Distance to the site's neighbours and change in volume per atom of point defects in crystals that contain iridium

The table below gives the distance to the site's neighbours and change in volume per atom for 9 point defects in crystals that contain iridium. All numbers come from SevenNet-0 calculations run in SevenNet 0.13.0.

| crystal | crystal structure | defect | mean distance to neighbours (Å) | change in volume (%) |
|---|---|---|---|---|
| Ir3Mo | P6_3/mmc | Cu-doped, cell of 24 atoms | 2.7529 | −0.5 |
| ScIr2 | cubic Laves | 6.25% Pt | 2.6387 | 0.2 |
| PdPt2IrSi4 | Pm | Al-doped, cell of 32 atoms | 2.6481 | 0.4 |
| Cr3Ir | Pm-3n | 25% Au | 2.6893 | 2.3 |
| Ir5Ru3 | Amm2 | 16.7% Cu | 2.7294 | −0.6 |
| Ir3W | P6_3/mmc | Mo-doped, cell of 24 atoms | 2.7591 | 0.0 |
| TaIrO4 | Pmn2_1 | La-doped, cell of 24 atoms | 2.3546 | 4.3 |
| TiIr3 | Cu3Au type | V-doped, cell of 32 atoms | 2.6875 | −0.2 |
| IrO2 | P4_2/mnm | Sb-doped, cell of 24 atoms | 2.0387 | 1.9 |

The change in volume per atom ranges from −0.6 % for Ir5Ru3 with 16.7% Cu to 4.3 % for La-doped TaIrO4. The change in volume per atom and the distance to the site's neighbours seem to move in opposite directions. There may be exceptions to this. The trend does not hold for Cr3Ir with 25% Au and ScIr2 with 6.25% Pt. Cr3Ir with 25% Au has a change in volume per atom of 2.3 %, while ScIr2 with 6.25% Pt has 0.2 %. However, Cr3Ir with 25% Au has a distance to the site's neighbours of 2.6893 Å, which is larger than the 2.6387 Å of ScIr2 with 6.25% Pt. Likewise, Mo-doped Ir3W and Ir5Ru3 with 16.7% Cu go against the tendency. The change in volume per atom is larger for Mo-doped Ir3W (0.0 %) than for Ir5Ru3 with 16.7% Cu (−0.6 %). The distance to the site's neighbours of Mo-doped Ir3W (2.7591 Å) is nevertheless larger than that of Ir5Ru3 with 16.7% Cu (2.7294 Å).